Results for crystals of space group P6/mmm that contain copper: volume per atom and formation energy

The table below gives the volume per atom and formation energy of 7 crystals of space group P6/mmm that contain copper. All values were calculated with r2SCAN in the unnamed code.

| crystal | volume per atom (Å³) | formation energy (eV/atom) |
|---|---|---|
| SrZn3Cu2 | 17.205 | -0.177 |
| SrZn2Cu3 | 16.643 | -0.141 |
| Ni3CuSn2 | 15.871 | 0.015 |
| SrCu5 | 15.671 | -0.048 |
| Nb4Cu3 | 15.197 | 0.013 |
| Ta4Cu3 | 15.137 | 0.025 |
| Cu3W4 | 13.869 | 0.323 |

Of the crystals in the table, SrZn3Cu2 has the largest volume per atom (17.205 Å³) and Cu3W4 the smallest (13.869 Å³). On the whole, a larger volume per atom goes together with a lower formation energy in this table. Compare Ni3CuSn2 with SrCu5. The volume per atom of Ni3CuSn2 is larger (15.871 Å³ against 15.671 Å³), while its formation energy is higher (0.015 eV/atom against -0.048 eV/atom), contrary to the tendency. If we separate the 3 crystals that contain strontium from the rest, their mean volume per atom is 16.506 Å³, against 15.018 Å³ for the rest.